# Calculated lattice parameter b and band gap of crystals of space group Cm that contain nitrogen

This table covers 9 crystals of space group Cm that contain nitrogen. Their lattice parameter b and band gap were obtained from calculations with PBE+D3(BJ) in CP2K.

```
crystal,b (Å),band gap (eV)
GaB3P2N2,2.52,0.000
GaB3As2N2,2.58,0.000
AlB3N4,2.68,4.698
Al5InN6,3.17,2.656
Al3Ga2InN6,3.20,2.097
Al3InN4,3.21,2.273
Al2Ga3InN6,3.22,1.830
Ga2PN,3.54,0.000
Ga2In4As3N3,3.89,0.000
```

Knowing the lattice parameter b of one of these crystals gives little indication of its band gap. Averaged over the 3 crystals that contain boron, the lattice parameter b is 2.59 Å, compared with 3.37 Å for the remaining entries. The lattice parameter b ranges from 2.52 Å for GaB3P2N2 to 3.89 Å for Ga2In4As3N3.